We collect here the formation energy, shear modulus, density and volume per atom of 16 crystals that contain zirconium. Each value was computed with LDA using SIESTA 5.4.2. A slight underestimate of volume is typical for LDA. The corresponding densities are slightly overestimated.

<table>
<tr><th>crystal</th><th>formation energy (eV/atom)</th><th>shear modulus (GPa)</th><th>density (g/cm³)</th><th>volume per atom (Å³)</th></tr>
<tr><td>SrZrO3 (cubic perovskite)</td><td>-3.826</td><td>101.92</td><td>5.47</td><td>13.777</td></tr>
<tr><td>Ba2ZrTaO6 (Fm-3m)</td><td>-3.652</td><td>102.97</td><td>7.76</td><td>13.755</td></tr>
<tr><td>Zr3HfN4 (Pm-3m)</td><td>-2.411</td><td>169.39</td><td>9.12</td><td>11.560</td></tr>
<tr><td>ZrHfN2 (P4/mmm)</td><td>-2.409</td><td>173.96</td><td>10.84</td><td>11.398</td></tr>
<tr><td>ZrTiN2 (P4/mmm)</td><td>-2.328</td><td>180.15</td><td>6.57</td><td>10.562</td></tr>
<tr><td>Zr2SeS3 (P3m1)</td><td>-1.713</td><td>31.04</td><td>4.56</td><td>21.716</td></tr>
<tr><td>ZrTiS4 (P-3m1)</td><td>-1.674</td><td>35.16</td><td>3.85</td><td>19.192</td></tr>
<tr><td>ZrSeS (P3m1)</td><td>-1.615</td><td>30.54</td><td>4.99</td><td>22.438</td></tr>
<tr><td>ZrMoN2 (P-6m2)</td><td>-1.494</td><td>139.78</td><td>8.42</td><td>10.613</td></tr>
<tr><td>Zr3CN (R3c)</td><td>-1.343</td><td>102.41</td><td>6.93</td><td>14.365</td></tr>
<tr><td>ZrTiSe4 (P-3m1)</td><td>-1.284</td><td>30.84</td><td>5.73</td><td>21.991</td></tr>
<tr><td>ZrSe2 (P6_3/mmc)</td><td>-1.251</td><td>14.79</td><td>5.72</td><td>24.123</td></tr>
<tr><td>ZrSe2 (Pa-3)</td><td>-1.130</td><td>27.61</td><td>5.93</td><td>23.245</td></tr>
<tr><td>ZrMoCN (R3m)</td><td>-1.085</td><td>175.82</td><td>8.09</td><td>10.940</td></tr>
<tr><td>Zr2PC (P4/mmm)</td><td>-0.989</td><td>126.34</td><td>6.16</td><td>15.204</td></tr>
<tr><td>ZrCoAs (half-Heusler)</td><td>-0.971</td><td>90.69</td><td>7.90</td><td>15.765</td></tr>
</table>

The shear modulus ranges from 14.79 GPa for ZrSe2 (P6_3/mmc) to 180.15 GPa for ZrTiN2. Crystals with a higher shear modulus tend to have a smaller volume per atom. A counterexample is found in ZrHfN2 and ZrMoN2. With 173.96 GPa against 139.78 GPa, ZrHfN2 has the higher shear modulus. With 11.398 Å³ against 10.613 Å³, its volume per atom is still larger than that of ZrMoN2.